Data for crystals that contain copper: mean nearest-neighbour distance, minimum direct gap and density

The table lists the mean nearest-neighbour distance, minimum direct gap and density of 10 crystals that contain copper, calculated with r2SCAN in the unnamed code. Mean atomic mass: computed from the formula, independent of the calculations.

| crystal | mean nearest-neighbour distance (Å) | minimum direct gap (eV) | mean atomic mass (u) | density (g/cm³) |
|---|---|---|---|---|
| CdCu2SiTe4 (I-42m) | 2.60 | 0.7 | 97 | 5.77 |
| CuBiS2 (Pnma) | 2.37 | 0.9 | 84 | 6.35 |
| LiTaCu2Se4 (P-42m) | 2.46 | 2.1 | 79 | 5.24 |
| Mg2GaCuSe4 (I-42m) | 2.46 | 1.4 | 62 | 4.30 |
| GaInCu2S4 (I-4) | 2.32 | 0.8 | 55 | 4.59 |
| Cu2HIO (Pnma) | 1.71 | 1.0 | 54 | 5.08 |
| Cu3N (ReO3 type) | 1.89 | 0.8 | 51 | 6.26 |
| TiZnCu2S4 (I-4) | 2.30 | 1.2 | 46 | 4.06 |
| AlGaCu2S4 (I-4) | 2.28 | 1.7 | 44 | 3.96 |
| Cu2SiS3 (Cmc2_1) | 2.17 | 1.8 | 42 | 3.99 |

Crystals with a higher density tend to have a higher mean atomic mass. Counter to this, Cu3N combines a higher density than Mg2GaCuSe4 (6.26 g/cm³ against 4.30 g/cm³) with a lower mean atomic mass (51 u against 62 u). Volume per atom: 24.014 Å³ for Mg2GaCuSe4, 13.575 Å³ for Cu3N. The larger space taken by each atom accounts for the lower density of Mg2GaCuSe4, despite its heavier atoms. The density of CuBiS2, 6.35 g/cm³, is close to that of Cu3N, 6.26 g/cm³. Their mean atomic mass differs markedly, 84 u against 51 u.